# Crystals that contain germanium: density of states near the Fermi level, volume per atom and density

The density of states near the Fermi level, volume per atom and density given here for 9 crystals that contain germanium are computed values. They come from PBEsol calculations carried out with GPAW. Unlike the other columns, the mean atomic mass is not computed. It is fixed by the composition.

<table>
<tr><th>crystal</th><th>structure</th><th>DOS within 0.2 eV of the Fermi level (states/eV per atom)</th><th>volume per atom (Å³)</th><th>mean atomic mass (u)</th><th>density (g/cm³)</th></tr>
<tr><td>Ag2HgGe</td><td>F-43m</td><td>0.4</td><td>18.521</td><td>122.2</td><td>11.0</td></tr>
<tr><td>Lu2AgGe2</td><td>P4/mbm</td><td>0.4</td><td>19.749</td><td>120.6</td><td>10.1</td></tr>
<tr><td>GePb2C</td><td>R3m</td><td>0.2</td><td>24.594</td><td>124.8</td><td>8.4</td></tr>
<tr><td>LaFe2Ge2</td><td>I4/mmm</td><td>0.8</td><td>16.772</td><td>79.2</td><td>7.8</td></tr>
<tr><td>GeSnC</td><td>Imm2</td><td>0.3</td><td>17.206</td><td>67.8</td><td>6.5</td></tr>
<tr><td>Ti3Co3Si2Ge</td><td>P-6</td><td>0.8</td><td>12.831</td><td>49.9</td><td>6.5</td></tr>
<tr><td>Ti2SiGe</td><td>Pmc2_1</td><td>0.3</td><td>15.088</td><td>49.1</td><td>5.4</td></tr>
<tr><td>MgSi2GeN4</td><td>I-4</td><td>0.1</td><td>11.421</td><td>26.1</td><td>3.8</td></tr>
<tr><td>Ca2Ge</td><td>P6_3/mmc</td><td>0.1</td><td>25.744</td><td>50.9</td><td>3.3</td></tr>
</table>

Of all crystals listed, Ca2Ge has the largest volume per atom (25.744 Å³). MgSi2GeN4 has the smallest volume per atom (11.421 Å³). In this table, mean atomic mass and volume per atom mostly rise together. A few crystals may depart from this. An example against the trend is Ag2HgGe. Its mean atomic mass of 122.2 u exceeds the 50.9 u of Ca2Ge. Its volume per atom of 18.521 Å³ is nonetheless smaller than that of Ca2Ge, which is 25.744 Å³. Splitting the table helps here. The 3 crystals that contain silicon average 13.113 Å³ in volume per atom, and the rest average 20.431 Å³.